Films with (0001) faces: computed mean nearest-neighbour distance and surface energy

Calculations with PET-OMAD-S in UPET were carried out for 17 films with (0001) faces, and the resulting mean nearest-neighbour distance and surface energy are collected in the table.

```
crystal        crystal structure    film  mean nearest-neighbour distance (Å)  surface energy (J/m²)
Na3Bi(0001)             P6_3/mmc   9.6 Å                               3.1477                   0.25
Tl3Pb(0001)             P6_3/mmc  11.2 Å                               3.3802                   0.33
Mg3Sn(0001)             P6_3/mmc   7.8 Å                               3.1065                   0.51
Li3Ga2(0001)                R-3m   4.6 Å                               2.5720                   0.69
ZrCu2P2(0001)              P-3m1   6.1 Å                               2.2960                   0.83
Ag(0001)                    R-3m   4.7 Å                               2.8569                   0.97
HfSn2(0001)               P6_222  12.8 Å                               2.9478                   1.23
ZnPd3(0001)             P6_3/mmc   9.0 Å                               2.6714                   1.45
Cu(0001)                P6_3/mmc  18.7 Å                               2.5150                   1.63
TaGe2(0001)               P6_222   9.0 Å                               2.6301                   1.73
Ti3Ga(0001)             P6_3/mmc  16.1 Å                               2.7449                   1.88
MoSi2(0001)               P6_222  10.9 Å                               2.5006                   1.89
GaRu3(0001)             P6_3/mmc   4.3 Å                               2.5704                   1.94
NbSi2(0001)               P6_222  11.0 Å                               2.5497                   2.13
TaSi2(0001)               P6_422   8.7 Å                               2.5520                   2.26
SiO2(0001)                P3_221   9.1 Å                               1.5949                   2.34
Ru3W(0001)              P6_3/mmc   4.3 Å                               2.5074                   2.61
```

A higher surface energy mostly goes together with a smaller mean nearest-neighbour distance in this table. Exceptions exist, such as Ti3Ga(0001) compared with ZrCu2P2(0001). The surface energy of Ti3Ga(0001) (1.88 J/m²) is higher than that of ZrCu2P2(0001) (0.83 J/m²), but its mean nearest-neighbour distance (2.7449 Å) is larger than 2.2960 Å. The smallest mean nearest-neighbour distance is obtained for SiO2(0001) (1.5949 Å) and the largest mean nearest-neighbour distance for Tl3Pb(0001) (3.3802 Å).